In this exercise we work with 6 crystals of space group P3, whose lattice parameter c, density and volume per atom were computed at the GFN1-xTB level in tblite. The mean atomic mass is not a calculated result: it follows directly from the formula.

| crystal | c (Å) | density (g/cm³) | volume per atom (Å³) | mean atomic mass (u) |
|---|---|---|---|---|
| Ge7Sn5 | 7.0017 | 5.6 | 27.42 | 91.83 |
| Si5Ge7 | 6.6569 | 3.9 | 23.31 | 54.07 |
| Si3Sn | 6.6712 | 3.5 | 24.05 | 50.74 |
| Si9Sn2C | 6.2977 | 3.4 | 20.71 | 41.85 |
| Si3Ge | 6.5865 | 2.9 | 22.57 | 39.22 |
| Si9SnC2 | 6.1389 | 3.0 | 18.20 | 32.96 |

Ranked by lattice parameter c, the crystals fall into precisely the sequence they have when ranked by volume per atom. Among the crystals, 3 contain germanium. Their mean volume per atom is 24.43 Å³, while that of the others is 20.99 Å³. Reading down the column, Ge7Sn5 has the largest volume per atom, 27.42 Å³, and Si9SnC2 the smallest, 18.20 Å³.